### Crystals that contain aluminium: mean nearest-neighbour distance and formation energy

The mean nearest-neighbour distance and formation energy given here for 10 crystals that contain aluminium were obtained by calculation, using MACE-MPA-0 as implemented in MACE.

| crystal | structure | mean nearest-neighbour distance (Å) | formation energy (eV/atom) |
|---|---|---|---|
| MgAl | Imma | 2.991 | 0.02 |
| NaAlSi | P4/nmm | 2.737 | −0.10 |
| TiAl8Ag3 | C222 | 2.716 | 0.05 |
| AlAgAu | R3m | 2.666 | −0.16 |
| AlRu7 | P-6m2 | 2.639 | −0.09 |
| Al2GaIn3Sb3As3 | Pmm2 | 2.610 | −0.21 |
| AlNiRh | P3m1 | 2.474 | −0.37 |
| Al3Ni2 | P-3m1 | 2.438 | −0.61 |
| Hf2NbAl3C6 | C2 | 2.201 | −0.17 |
| Al3GaO6 | R-3 | 1.880 | −2.87 |

The highest formation energy in the table belongs to TiAl8Ag3, at 0.05 eV/atom. The lowest belongs to Al3GaO6, at −2.87 eV/atom. There is a tendency, with some exceptions, for the mean nearest-neighbour distance to be larger in crystals where the formation energy is higher. Hf2NbAl3C6 and AlNiRh go against this tendency. The formation energy of Hf2NbAl3C6 (−0.17 eV/atom) is higher than that of AlNiRh (−0.37 eV/atom), yet its mean nearest-neighbour distance (2.201 Å) is smaller than the mean nearest-neighbour distance of AlNiRh (2.474 Å).